For 10 crystals that contain selenium, the density and maximum zone-centre phonon frequency without LO shift given below were obtained from PET-MAD-S 1.6 calculations carried out in UPET 0.3.1.

```
crystal      structure  density (g/cm³)  max. phonon at Γ, no LO shift (cm⁻¹)
Pb6Te3Se2S        C2/m            7.898                                162.57
Cd6Te3Se2S        C2/m            6.901                                182.83
In2AgBiSe2       I-4m2            6.237                                191.97
Sn5Se4S           Immm            5.815                                172.58
Zn2HgSeS2         Imm2            5.800                                297.35
Cd4PbSe5          Imm2            5.676                                183.38
Ge3SeS2         I4/mmm            4.804                                192.62
ZnSn3Te3Se         R3m            4.717                                211.68
Mg2Zn2Te3Se       Pmm2            4.547                                286.62
CsLiMoSe4        F-43m            2.812                                370.86
```

No crystal in the table exceeds the density of Pb6Te3Se2S (7.898 g/cm³), and none falls below that of CsLiMoSe4 (2.812 g/cm³). Density and maximum zone-centre phonon frequency without LO shift are negatively correlated in this set: crystals whose density is higher mostly have a lower maximum zone-centre phonon frequency without LO shift. This does not apply to every pair. Zn2HgSeS2 has a higher density than Ge3SeS2 (5.800 g/cm³ and 4.804 g/cm³) and nevertheless a higher maximum zone-centre phonon frequency without LO shift (297.35 cm⁻¹ and 192.62 cm⁻¹). Averaged over the 5 crystals that contain sulfur, the density is 6.244 g/cm³. For the remaining crystals the mean is 4.798 g/cm³. Sn5Se4S and Zn2HgSeS2 have nearly the same density (5.815 g/cm³ and 5.800 g/cm³) but clearly different maximum zone-centre phonon frequencies without LO shift (172.58 cm⁻¹ and 297.35 cm⁻¹).